Table of band gap, mean nearest-neighbour distance and formation energy for crystals of 5 elements

For 8 crystals of 5 elements, the band gap, mean nearest-neighbour distance and formation energy were computed with PBEsol using Quantum ESPRESSO, and the results are collected in the following table. Unlike the other columns, the mean atomic mass is obtained directly from the composition.

\begin{tabular}{lrrrrr}
\hline
crystal & structure & mean atomic mass (u) & band gap (eV) & mean nearest-neighbour distance (Å) & formation energy (eV/atom) \\
\hline
Ti2NbVCr2N6 & P3m1 & 36 & 0.00 & 2.065 & -1.22 \\
HfTiV2C2N2 & P4/mmm & 48 & 0.00 & 2.058 & -1.05 \\
AlGaIn2SbAs3 & Cm & 84 & 0.00 & 2.546 & -0.18 \\
ScAl4GaIn2O12 & P1 & 32 & 3.14 & 1.831 & -2.61 \\
YAl2Ga4InN8 & Cm & 41 & 1.64 & 1.941 & -0.81 \\
SrCaTiSnO6 & Pmmm & 39 & 2.94 & 2.116 & -2.72 \\
AlInGeSnO6 & R3 & 43 & 1.38 & 1.962 & -1.82 \\
ZrTi2TaSi6Ge2 & C2 & 57 & 0.00 & 2.567 & -0.59 \\
\hline
\end{tabular}

When the crystals are compared in pairs, the one with the higher formation energy usually also has the higher mean atomic mass. This does not hold for Ti2NbVCr2N6 compared with SrCaTiSnO6. With a higher formation energy, -1.22 eV/atom versus -2.72 eV/atom, Ti2NbVCr2N6 nonetheless has a lower mean atomic mass, 36 u versus 39 u. The lowest formation energy was calculated for SrCaTiSnO6, -2.72 eV/atom, whereas AlGaIn2SbAs3 reaches the highest formation energy in the set, -0.18 eV/atom.